**Computed layer spacing, work function, mean nearest-neighbour distance and band gap for sheets that contain selenium**

The table covers 7 sheets that contain selenium. Their layer spacing, work function, mean nearest-neighbour distance and band gap were obtained from calculations with PBE+D3(BJ) in VASP.

| crystal | form | layer spacing (Å) | work function (eV) | mean nearest-neighbour distance (Å) | band gap (eV) |
|---|---|---|---|---|---|
| HfTaSe4 | 4 layers | 6.098 | 4.83 | 2.6142 | 0.000 |
| TiSe2 | turned 180°, Se over a deeper Se | 6.084 | 5.30 | 2.5449 | 0.000 |
| TaWSeS3 | 2 layers | 6.224 | 5.78 | 2.4484 | 0.000 |
| Ti2Sn2SeS7 | 2 layers | 5.744 | 6.10 | 2.4719 | 0.000 |
| CoSe | 3 layers | 5.314 | 4.25 | 2.3041 | 0.000 |
| ReSeS | 4 layers | 6.302 | 4.21 | 2.4387 | 0.000 |
| HfTiSe4 | 2 layers | 6.020 | 5.29 | 2.5828 | 0.000 |

In the table, CoSe has the smallest layer spacing, 5.314 Å, and ReSeS the largest, 6.302 Å. In this set, knowing the layer spacing gives no useful indication of the work function.